The mean nearest-neighbour distance and minimum direct gap of 11 crystals that contain zinc were calculated with vdW-DF-cx in SIESTA 5.4.2 and are listed below. The mean atomic mass follows directly from the formula and was not calculated. Some of these crystals exist only on paper, and calculations of this kind do not show which of them can be made.

| crystal | mean nearest-neighbour distance (Å) | mean atomic mass (u) | minimum direct gap (eV) |
|---|---|---|---|
| MgZn5Te3Se3 (P3m1) | 2.539 | 81 | 0.77 |
| ZnSnSeS (R3m) | 2.516 | 74 | 1.06 |
| ZnSe (wurtzite) | 2.472 | 72 | 1.40 |
| ZnHgSeS (R3m) | 2.430 | 94 | 0.32 |
| Mg3Zn2CdS6 (Pm) | 2.414 | 42 | 2.22 |
| CdZnS2 (Cm) | 2.398 | 60 | 1.54 |
| Zn2SeS (Cm) | 2.355 | 60 | 1.75 |
| ZnS (P6_3mc) | 2.327 | 49 | 2.38 |
| ZnCl2 (P4_2/nmc) | 2.315 | 45 | 3.87 |
| ZnIn2O4 (spinel) | 2.084 | 51 | 1.22 |
| MgZnO2 (Fmm2) | 1.989 | 30 | 1.89 |

The minimum direct gap tends to be smaller where the mean atomic mass is higher. An exception: the mean atomic mass of ZnS is higher than that of MgZnO2 (49 u against 30 u), but its minimum direct gap is larger (2.38 eV against 1.89 eV). Mean minimum direct gap: 1.06 eV for the 5 crystals that contain selenium, 2.19 eV for the rest. The minimum direct gap is largest for ZnCl2 (3.87 eV) and smallest for ZnHgSeS (0.32 eV).